### Maximum shift of a host atom, defect formation energy, density of states near the Fermi level and outward shift of the neighbours across a set of point defects in crystals that contain silicon

The workflow computed maximum shift of a host atom, defect formation energy, density of states near the Fermi level and outward shift of the neighbours for 8 point defects in crystals that contain silicon. It used PBE as the method and CP2K as the program. The results are collected in the following table.

| crystal | crystal structure | defect | max. shift of a host atom (Å) | defect formation energy (eV) | DOS within 0.4 eV of the Fermi level (states/eV per atom) | mean outward shift of neighbours (Å) |
|---|---|---|---|---|---|---|
| Si5Ge2SnC4 | Cm | Si-on-C antisite (site 2 of 4), cell of 24 atoms | 0.98 | 0.950 | 0.18 | 0.28 |
| Si4GeC | P3m1 | Si-on-C antisite, cell of 24 atoms | 0.32 | −1.818 | 0.10 | 0.27 |
| Co2NiSi6 | P-3m1 | Si vacancy (next to 3 Co, 1 Ni and 6 Si), cell of 35 atoms | 0.10 | 2.082 | 0.31 | −0.01 |
| Si3Ge2SnC2 | P3m1 | Si-on-Ge antisite (3-fold site), cell of 32 atoms | 0.04 | −0.228 | 0.09 | −0.03 |
| TiNiSi4 | R-3m | Ni vacancy, cell of 23 atoms | 0.24 | 1.806 | 0.41 | −0.06 |
| Ti3NbSi4 | Pmmm | Ti vacancy (site 3 of 3), −1.2% biaxial strain in the (001) plane, cell of 31 atoms | 0.17 | 1.516 | 0.60 | −0.08 |
| CoNiSi4 | Pmmn | Ni vacancy, cell of 23 atoms | 0.15 | 2.401 | 0.26 | −0.11 |
| Si2GeC | P3m1 | Ge vacancy (site 3 of 3), cell of 35 atoms | 0.61 | −1.253 | 0.16 | −0.54 |

Crystals with a higher defect formation energy mostly have a higher density of states near the Fermi level as well. The tendency does not hold for every pair. For the Ni vacancy in CoNiSi4, the defect formation energy is higher than for the Ti vacancy in Ti3NbSi4 (2.401 eV and 1.516 eV), but the density of states near the Fermi level is lower (0.26 states/eV per atom and 0.60 states/eV per atom). The highest defect formation energy in the table is that of the Ni vacancy in CoNiSi4, 2.401 eV. The lowest is that of the Si-on-C antisite in Si4GeC, −1.818 eV. The defects considered here are neutral. Atoms removed or added are exchanged with the pure elements.